Calculations with r2SCAN in VASP 6.6.1 give the density of states near the Fermi level and net spin moment per atom for the 17 crystals that contain selenium in the table below. The crystal structures used here had been relaxed beforehand with rev-vdW-DF2. Unlike the other columns, the mean atomic mass needs no calculation of this kind, since the formula alone fixes it.

```json
[
  {"crystal": "VMoTeSe3 (P3m1)", "DOS within 0.2 eV of the Fermi level (states/eV per atom)": 0.157, "mean atomic mass (u)": 85.23, "net moment per atom (μB)": 0.170},
  {"crystal": "VSnSe2S2 (P-3m1)", "DOS within 0.2 eV of the Fermi level (states/eV per atom)": 0.287, "mean atomic mass (u)": 65.29, "net moment per atom (μB)": 0.175},
  {"crystal": "ZrVSe2S2 (P-3m1)", "DOS within 0.2 eV of the Fermi level (states/eV per atom)": 0.299, "mean atomic mass (u)": 60.70, "net moment per atom (μB)": 0.176},
  {"crystal": "Zn3CrTl2Se4 (P-4m2)", "DOS within 0.2 eV of the Fermi level (states/eV per atom)": 0.316, "mean atomic mass (u)": 97.28, "net moment per atom (μB)": 0.442},
  {"crystal": "ReWTeSe3 (P3m1)", "DOS within 0.2 eV of the Fermi level (states/eV per atom)": 0.332, "mean atomic mass (u)": 122.43, "net moment per atom (μB)": 0.147},
  {"crystal": "VPtSnSe6 (P3m1)", "DOS within 0.2 eV of the Fermi level (states/eV per atom)": 0.333, "mean atomic mass (u)": 93.17, "net moment per atom (μB)": 0.139},
  {"crystal": "Cr2PtTe4Se2 (P3m1)", "DOS within 0.2 eV of the Fermi level (states/eV per atom)": 0.365, "mean atomic mass (u)": 107.49, "net moment per atom (μB)": 0.589},
  {"crystal": "CrPSe3 (C2/m)", "DOS within 0.2 eV of the Fermi level (states/eV per atom)": 0.390, "mean atomic mass (u)": 63.98, "net moment per atom (μB)": 0.531},
  {"crystal": "ReSnSe2S2 (P3m1)", "DOS within 0.2 eV of the Fermi level (states/eV per atom)": 0.405, "mean atomic mass (u)": 87.83, "net moment per atom (μB)": 0.369},
  {"crystal": "VReTe2Se2 (P-6m2)", "DOS within 0.2 eV of the Fermi level (states/eV per atom)": 0.408, "mean atomic mass (u)": 108.38, "net moment per atom (μB)": 0.266},
  {"crystal": "FeWSeS3 (P3m1)", "DOS within 0.2 eV of the Fermi level (states/eV per atom)": 0.413, "mean atomic mass (u)": 69.14, "net moment per atom (μB)": 0.316},
  {"crystal": "MnFeSe2 (P-4m2)", "DOS within 0.2 eV of the Fermi level (states/eV per atom)": 0.431, "mean atomic mass (u)": 67.18, "net moment per atom (μB)": 0.997},
  {"crystal": "NbFeSe4 (P2/m)", "DOS within 0.2 eV of the Fermi level (states/eV per atom)": 0.549, "mean atomic mass (u)": 77.44, "net moment per atom (μB)": 0.352},
  {"crystal": "NbFeSe4 (P-6m2)", "DOS within 0.2 eV of the Fermi level (states/eV per atom)": 0.595, "mean atomic mass (u)": 77.44, "net moment per atom (μB)": 0.315},
  {"crystal": "Fe2TeSe (P4mm)", "DOS within 0.2 eV of the Fermi level (states/eV per atom)": 0.637, "mean atomic mass (u)": 79.57, "net moment per atom (μB)": 1.217},
  {"crystal": "CrTl2Co3Se4 (P-4m2)", "DOS within 0.2 eV of the Fermi level (states/eV per atom)": 0.803, "mean atomic mass (u)": 95.34, "net moment per atom (μB)": 0.840},
  {"crystal": "Mn2TeSe (P4mm)", "DOS within 0.2 eV of the Fermi level (states/eV per atom)": 0.813, "mean atomic mass (u)": 79.11, "net moment per atom (μB)": 1.205}
]
```

The density of states near the Fermi level is highest for Mn2TeSe, at 0.813 states/eV per atom, and lowest for VMoTeSe3, at 0.157 states/eV per atom. On the whole, the density of states near the Fermi level is higher where the net spin moment per atom is larger, although this is a tendency and not a strict rule. Cr2PtTe4Se2 and NbFeSe4 (P-6m2) go against the tendency. Although the net spin moment per atom of Cr2PtTe4Se2 is larger (0.589 μB versus 0.315 μB), its density of states near the Fermi level is lower than that of NbFeSe4 (P-6m2) (0.365 states/eV per atom versus 0.595 states/eV per atom). Of the crystals in the table, 5 contain vanadium. Their mean density of states near the Fermi level is 0.297 states/eV per atom, while that of the others is 0.504 states/eV per atom.